We calculated the mean nearest-neighbour distance and band gap of 8 crystals that contain caesium with r2SCAN as implemented in the unnamed code, and the values are collected in the table. The mean atomic mass column was determined from the composition alone and did not depend on the calculations.

| crystal | structure | mean nearest-neighbour distance (Å) | band gap (eV) | mean atomic mass (u) |
|---|---|---|---|---|
| CsKNa2Se2 | P-4m2 | 3.253 | 1.997 | 62.7 |
| Cs2SnBr6 | Fm-3m | 2.909 | 1.823 | 96.0 |
| CsS2O6 | Fd-3m | 1.873 | 0.000 | 32.6 |
| CsSeO4 | I4_1/amd | 1.891 | 0.000 | 46.0 |
| Cs3As | Fm-3m | 3.832 | 1.249 | 118.4 |
| CsSnP | P4/nmm | 2.733 | 0.850 | 94.2 |
| Cs2Ca2SbAs | P4mm | 3.316 | 2.063 | 90.4 |
| CsClO3 | R3m | 1.841 | 5.786 | 43.3 |

The mean nearest-neighbour distance was largest for Cs3As (3.832 Å) and smallest for CsClO3 (1.841 Å). A tendency was seen for the mean atomic mass to be higher in crystals with a larger mean nearest-neighbour distance. The trend was broken by CsKNa2Se2 and CsSnP: although the mean nearest-neighbour distance was larger for CsKNa2Se2 (3.253 Å) than for CsSnP (2.733 Å), the mean atomic mass of CsKNa2Se2 was lower, at 62.7 u against 94.2 u.